All degree of spin polarisation near the Fermi level, volume per atom and density values for the 8 crystals that contain iron below were calculated in VASP at the PBEsol level.

| crystal | structure | degree of spin polarisation (%) | volume per atom (Å³) | density (g/cm³) |
|---|---|---|---|---|
| GdFe5 | P6/mmm | 2.9 | 13.54 | 8.9 |
| MnFeSi4 | I422 | 5.5 | 12.21 | 5.1 |
| MnFe | R-3m | 7.2 | 10.10 | 9.1 |
| FePt3B4 | Cm | 19.5 | 10.04 | 14.1 |
| Fe2Si | I4/mmm | 31.8 | 10.40 | 7.4 |
| FeNi2Pt | P2/m | 63.5 | 11.98 | 12.8 |
| Fe4Co5Ni | P4/mmm | 65.5 | 10.84 | 8.8 |
| Fe2Ni3S2 | R-3m | 66.9 | 12.63 | 6.6 |

The density and the degree of spin polarisation near the Fermi level show no clear relation to each other in this table.